# Values of Debye temperature, Poisson's ratio, shear modulus and density in crystals of four elements

The following table gives calculated Debye temperature, Poisson's ratio, shear modulus and density for 17 crystals of four elements. The calculations used Stillinger-Weber as implemented in LAMMPS.

\begin{tabular}{lrrrrr}
\hline
crystal & structure & elastic Debye temperature (K) & Poisson's ratio & shear modulus (GPa) & density (g/cm³) \\
\hline
Cd3TeSeS & Pmm2 & 244.8 & 0.265 & 28.5 & 5.57 \\
Cd4Te2SeS & Pm & 225.7 & 0.277 & 25.3 & 5.66 \\
Zn5Cd2HgS8 & Pm & 314.1 & 0.322 & 33.3 & 4.84 \\
Cd5Te3SeS & Pm & 218.2 & 0.282 & 24.2 & 5.71 \\
ZnCd4Se4S & Cm & 273.1 & 0.265 & 32.9 & 5.51 \\
Zn4Te2SeS & P-42m & 286.2 & 0.324 & 32.8 & 5.23 \\
Zn6Te2SeS3 & Pmm2 & 295.3 & 0.342 & 31.1 & 4.88 \\
Cd3HgTe2S2 & P3m1 & 212.1 & 0.290 & 23.6 & 6.12 \\
Cd2HgSe2S & I-4m2 & 237.5 & 0.276 & 29.2 & 6.34 \\
CdHg2Se2S & Cmc2\_1 & 204.9 & 0.308 & 24.6 & 7.22 \\
ZnHg2TeS2 & Imm2 & 209.4 & 0.337 & 24.1 & 7.01 \\
Zn5Te2Se2S & Cm & 291.0 & 0.320 & 33.6 & 5.23 \\
Cd3HgTe3S & Cm & 192.8 & 0.303 & 21.0 & 6.28 \\
ZnCd5SeS5 & P2 & 315.5 & 0.248 & 37.7 & 4.91 \\
Zn4Hg5Te6S3 & P1 & 189.4 & 0.342 & 20.7 & 6.97 \\
Zn2Cd2HgTe5 & Cm & 185.4 & 0.320 & 19.4 & 6.28 \\
Zn3HgTe2Se2 & Cm & 226.8 & 0.326 & 26.0 & 6.28 \\
\hline
\end{tabular}

- Of all entries, the highest Debye temperature belongs to ZnCd5SeS5 (315.5 K) and the lowest Debye temperature to Zn2Cd2HgTe5 (185.4 K).
- Where the shear modulus is higher, the Debye temperature is usually higher too.
- One departure from the trend concerns ZnCd4Se4S and Zn6Te2SeS3. The shear modulus is 32.9 GPa for ZnCd4Se4S and 31.1 GPa for Zn6Te2SeS3, while the Debye temperature is 273.1 K and 295.3 K respectively, so the Debye temperature of ZnCd4Se4S is lower.
- Likewise, CdHg2Se2S and Cd3HgTe2S2 do not follow the pattern. With 24.6 GPa, CdHg2Se2S has the higher shear modulus of the two, compared with 23.6 GPa for Cd3HgTe2S2, yet the Debye temperature of CdHg2Se2S (204.9 K) is lower than that of Cd3HgTe2S2 (212.1 K).
- The 9 crystals that contain mercury have a mean Debye temperature of 219.2 K. For the others, the mean is 268.7 K.